# Calculated work function and density of states near the Fermi level of films that contain gold

The work function and density of states near the Fermi level in this table were calculated for 7 films that contain gold with PBEsol. The calculations were run in Quantum ESPRESSO. The calculations start from structures that had been relaxed beforehand with PBE.

```
crystal                             film  work function (eV)  DOS within 0.2 eV of the Fermi level (states/eV per atom)
CdAg2Au3(11-20)   9 Å, Cd at the surface                4.34                                                      0.329
Al2CuAgAu(001)    9 Å, Au at the surface                4.56                                                      0.325
CuAuSn(001)      13 Å, Sn at the surface                4.59                                                      0.339
AgAu(11-20)       9 Å, Ag at the surface                4.67                                                      0.323
In2Au(001)       14 Å, Au at the surface                4.83                                                      0.353
Ag2Au3Pd(11-20)   9 Å, Pd at the surface                4.90                                                      0.344
Au2Pd7(110)      12 Å, Au at the surface                5.30                                                      1.724
```

In general, the density of states near the Fermi level tends to be higher where the work function is larger, though not in every case. Not every pair follows the pattern. For AgAu(11-20) and CdAg2Au3(11-20), the work functions are 4.67 eV and 4.34 eV, so AgAu(11-20) has the larger work function, yet the densities of states near the Fermi level are 0.323 states/eV per atom and 0.329 states/eV per atom, and the density of states near the Fermi level of AgAu(11-20) is the lower one. Averaged over the 4 crystals that contain silver, the density of states near the Fermi level is 0.330 states/eV per atom, compared with 0.805 states/eV per atom for the rest.